Calculations with r2SCAN, performed in VASP 6.6.1, yield the gap between filled and empty levels and defect formation energy of the 13 oxygen interstitials listed below.

<table>
<tr><th>crystal</th><th>crystal structure</th><th>defect</th><th>gap between filled and empty levels (eV)</th><th>defect formation energy (eV)</th></tr>
<tr><td>TiO2</td><td>P4_2/mnm</td><td>O interstitial, cell of 25 atoms</td><td>2.453</td><td>2.1</td></tr>
<tr><td>SiGe3O8</td><td>C2</td><td>O interstitial, cell of 25 atoms</td><td>3.601</td><td>2.0</td></tr>
<tr><td>Al2O3</td><td>C2/m</td><td>O interstitial, cell of 31 atoms</td><td>4.450</td><td>2.4</td></tr>
<tr><td>TiGeO4</td><td>P-42_1m</td><td>O interstitial, cell of 25 atoms</td><td>2.459</td><td>2.1</td></tr>
<tr><td>SiGeO4</td><td>P-42_1m</td><td>O interstitial, cell of 25 atoms</td><td>3.924</td><td>4.6</td></tr>
<tr><td>LaAlO3</td><td>I4/mcm</td><td>O interstitial, cell of 41 atoms</td><td>4.363</td><td>2.6</td></tr>
<tr><td>Al2Ga3As4P</td><td>R3m</td><td>O interstitial, cell of 31 atoms</td><td>1.468</td><td>−2.3</td></tr>
<tr><td>Y4Te4SeS</td><td>Imm2</td><td>O interstitial, cell of 31 atoms</td><td>0.948</td><td>−3.9</td></tr>
<tr><td>ZrO2</td><td>Pca2_1</td><td>O interstitial, cell of 25 atoms</td><td>3.984</td><td>7.3</td></tr>
<tr><td>ZnHg2Te3</td><td>C2</td><td>O interstitial, cell of 25 atoms</td><td>0.803</td><td>−1.1</td></tr>
<tr><td>MgIn2S4</td><td>spinel</td><td>O interstitial, cell of 29 atoms</td><td>1.560</td><td>−0.5</td></tr>
<tr><td>MgZn2O3</td><td>Cm</td><td>O interstitial, cell of 37 atoms</td><td>2.189</td><td>1.5</td></tr>
<tr><td>K2MoO4</td><td>spinel</td><td>O interstitial, cell of 29 atoms</td><td>3.518</td><td>1.1</td></tr>
</table>

Crystals with a higher defect formation energy tend to have a larger gap between filled and empty levels as well. Of the O interstitial in TiO2 and the O interstitial in K2MoO4, it is the O interstitial in TiO2 that has the higher defect formation energy (2.1 eV, against 1.1 eV for the O interstitial in K2MoO4). Its gap between filled and empty levels, however, is smaller: 2.453 eV against 3.518 eV.

The defect formation energy ranges from −3.9 eV for the O interstitial in Y4Te4SeS to 7.3 eV for the O interstitial in ZrO2. Of the crystals listed, 9 contain oxygen. Their mean defect formation energy is 2.9 eV, while that of the others is −1.9 eV. Only neutral defects are treated, and the pure elements serve as the source and sink of the exchanged atoms.